In this section we look at 9 films with (100) faces, whose surface energy, ionisation energy, electron affinity and minimum direct gap were calculated with PBEsol in CP2K and are given in the table below.

| crystal | crystal structure | film | surface energy (J/m²) | ionisation energy (eV) | electron affinity (eV) | minimum direct gap (eV) |
|---|---|---|---|---|---|---|
| Ga5Sb4As(100) | I-4 | 19.0 Å | 0.70 | 4.68 | 4.1 | 0.76 |
| Al4N3F3(100) | C2 | 12.2 Å | 1.88 | 4.77 | 3.2 | 1.64 |
| Pb5TeSe2S2(100) | I4mm | 4.3 Å | 0.26 | 4.87 | 3.4 | 1.54 |
| Mg5ZnO6(100) | C2/m | 6.3 Å | 1.00 | 4.95 | 2.0 | 3.12 |
| Li3ICl2(100) | I4/mmm | 11.6 Å | 0.21 | 5.22 | 2.1 | 3.15 |
| HfTiO4(100) | C2/m | 5.0 Å | 1.23 | 5.92 | 3.3 | 2.84 |
| SrCaTi2O6(100) | I-42m | 10.8 Å | 1.07 | 6.46 | 3.9 | 2.61 |
| HfSnO4(100) | Cmmm | 10.2 Å | 1.15 | 7.26 | 6.5 | 0.92 |
| GeO2(100) | rutile | 11.1 Å | 1.02 | 8.43 | 6.5 | 1.93 |

The minimum direct gap ranges from 0.76 eV for Ga5Sb4As(100) up to 3.15 eV for Li3ICl2(100). The table suggests that the electron affinity generally runs against the minimum direct gap: crystals whose minimum direct gap is larger mostly have an electron affinity that is smaller. Looking closely, SrCaTi2O6(100) and Al4N3F3(100) do not fit the pattern. The minimum direct gap is 2.61 eV for SrCaTi2O6(100) and 1.64 eV for Al4N3F3(100), while the electron affinity is 3.9 eV for SrCaTi2O6(100) and 3.2 eV for Al4N3F3(100), so the electron affinity of SrCaTi2O6(100) is larger.